The table below gives the minimum optical phonon frequency and Poisson's ratio of 16 crystals of space group I-4 that contain oxygen, calculated with MACE-MPA-0 in MACE.

| crystal | min. optical phonon at Γ (cm⁻¹) | Poisson's ratio |
|---|---|---|
| AgPbBO4 | 54.48 | 0.407 |
| Cu4SiGeO8 | 75.89 | 0.407 |
| AlPO4 | 106.46 | 0.116 |
| HfZn4SiO8 | 72.08 | 0.377 |
| YV2BiO8 | 76.47 | 0.333 |
| BAsO4 | 183.53 | 0.159 |
| YTaSi2O8 | 154.72 | 0.308 |
| BPO4 | 207.48 | 0.102 |
| Ga2CdO4 | 95.01 | 0.328 |
| AgSiBO4 | 95.17 | 0.322 |
| Mg4SiGeO8 | 112.83 | 0.305 |
| ScTaSi2O8 | 175.47 | 0.308 |
| ZrHfGe2O8 | 144.57 | 0.312 |
| YNbGe2O8 | 143.08 | 0.332 |
| GaPO4 | 124.18 | 0.163 |
| BeSeO4 | 167.99 | 0.165 |

The series BPO4 0.102, AlPO4 0.116, GaPO4 0.163 swaps one element for its heavier neighbour in the same group, and the Poisson's ratio rises throughout. In most cases, going to a crystal with a higher Poisson's ratio brings a lower minimum optical phonon frequency. ScTaSi2O8 and AlPO4 run against this: ScTaSi2O8 has the higher Poisson's ratio (0.308 against 0.116), yet its minimum optical phonon frequency is higher (175.47 cm⁻¹ against 106.46 cm⁻¹). A similar Poisson's ratio does not mean a similar minimum optical phonon frequency. For Mg4SiGeO8 the values are 0.305 and 112.83 cm⁻¹, for ScTaSi2O8 they are 0.308 and 175.47 cm⁻¹. Among the crystals that contain phosphorus, of which there are 3, the Poisson's ratio averages 0.127. The rest of the table averages 0.313.

Keep in mind that such calculations say nothing about whether every one of these crystals can actually be made, and some are known only on paper.